Calculated lattice parameter a and effective hole mass of crystals of space group P3m1 that contain sulfur

Calculations with PBE in GPAW provided the lattice parameter a and effective hole mass of the 13 crystals of space group P3m1 that contain sulfur in the table. It cannot be concluded from these calculations that all of the crystals can be made. Some have not been realized outside computation.

| crystal | a (Å) | hole mass (mₑ) |
|---|---|---|
| Ga2CS | 3.537 | 0.3 |
| Zn3BeS4 | 3.747 | 0.5 |
| Zn5PbS6 | 3.889 | 0.6 |
| Mg2BeSeS2 | 3.890 | 0.6 |
| MgZn5Cd2S8 | 3.943 | 0.6 |
| CdZnS2 | 4.002 | 0.4 |
| Zn5HgSe3S3 | 4.010 | 0.3 |
| MgZnCdS3 | 4.014 | 0.5 |
| Zn3CdSe2S2 | 4.026 | 0.3 |
| MgS | 4.031 | 0.9 |
| Mg6SeS5 | 4.064 | 0.7 |
| MgHgS2 | 4.148 | 0.3 |
| CdS | 4.184 | 0.3 |

The largest lattice parameter a in the table is found for CdS, with 4.184 Å. The smallest lattice parameter a is that of Ga2CS, with 3.537 Å. No clear relation between the lattice parameter a and the effective hole mass is apparent in this table. Zn3CdSe2S2 and MgS have nearly the same lattice parameter a (4.026 Å and 4.031 Å) but clearly different values of effective hole mass (0.3 mₑ and 0.9 mₑ).